The following 17 crystals that contain platinum are listed with their mean nearest-neighbour distances, as calculated in VASP with SG4. Mean atomic mass is fixed by the formula and is not a calculated quantity.

| crystal | structure | mean atomic mass (u) | mean nearest-neighbour distance (Å) |
|---|---|---|---|
| PtSn3Te8 | P-3m1 | 131.00 | 2.836 |
| CdPt3 | Cu3Au type | 174.41 | 2.812 |
| HfAu7Pt | Imm2 | 194.71 | 2.793 |
| AgPt3 | Cu3Au type | 173.28 | 2.782 |
| AlInPt6 | P4/mmm | 164.04 | 2.732 |
| Pt3SnTe8 | P-3m1 | 143.73 | 2.722 |
| PtTe2 | CdI2 type | 150.09 | 2.689 |
| AlPt | P4/mmm | 111.03 | 2.648 |
| Ti2Al2Cu2PdPt | P-4m2 | 72.29 | 2.630 |
| Ti2Al2Cu2PtIr | P-4m2 | 83.01 | 2.618 |
| Ti2Al2Cu2PtRh | P-4m2 | 71.85 | 2.616 |
| Al2PtRu | P4/mmm | 87.53 | 2.600 |
| Al5Pt | I4/mcm | 55.00 | 2.595 |
| Ti2Al2NiCu2Pt | P-4m2 | 66.32 | 2.576 |
| Al6Pt5Ru | C2/m | 103.20 | 2.572 |
| Al6PtRu5 | C2/m | 71.86 | 2.563 |
| CoPtO2 | R-3m | 71.50 | 1.912 |

PtSn3Te8 has the largest mean nearest-neighbour distance in the table (2.836 Å), CoPtO2 the smallest (1.912 Å). Mean atomic mass and mean nearest-neighbour distance tend to rise together: where mean atomic mass is higher, mean nearest-neighbour distance is mostly larger. Al6Pt5Ru and Ti2Al2Cu2PtRh depart from this. The mean atomic mass of Al6Pt5Ru is higher (103.20 u against 71.85 u), but its mean nearest-neighbour distance is smaller (2.572 Å against 2.616 Å).